Density and effective electron mass across crystals that contain oxygen

This screening covered 10 crystals that contain oxygen. Their density and effective electron mass were computed with r2SCAN in VASP and are collected in the table.

```
crystal,structure,density (g/cm³),electron mass (mₑ)
In2O3,P-3m1,7.4,0.16
AlIn3O6,R-3,6.6,0.23
HfMoO5,Cm,5.9,1.07
ScAlBi2O6,P4/mmm,8.1,0.19
Sr3WO6,Fm-3m,5.8,0.81
La2ScInO6,Fm-3m,6.4,0.78
CaMgNi4O8,I-4,4.8,1.75
SnPbO3,cubic perovskite,9.2,0.27
Ba6GeO8,Fm-3m,5.6,0.41
Sr2Cu2SeOF2,P4mm,5.7,0.35
```

Sorting the table by effective electron mass shows the density mostly decreasing as the effective electron mass increases. The rule does not hold for every pair. Although HfMoO5 has the larger effective electron mass (1.07 mₑ, compared with 0.41 mₑ for Ba6GeO8), its density of 5.9 g/cm³ is higher than the 5.6 g/cm³ of Ba6GeO8.

Whether all of these crystals can be made is not something calculations of this kind can answer. Some of them exist only on paper.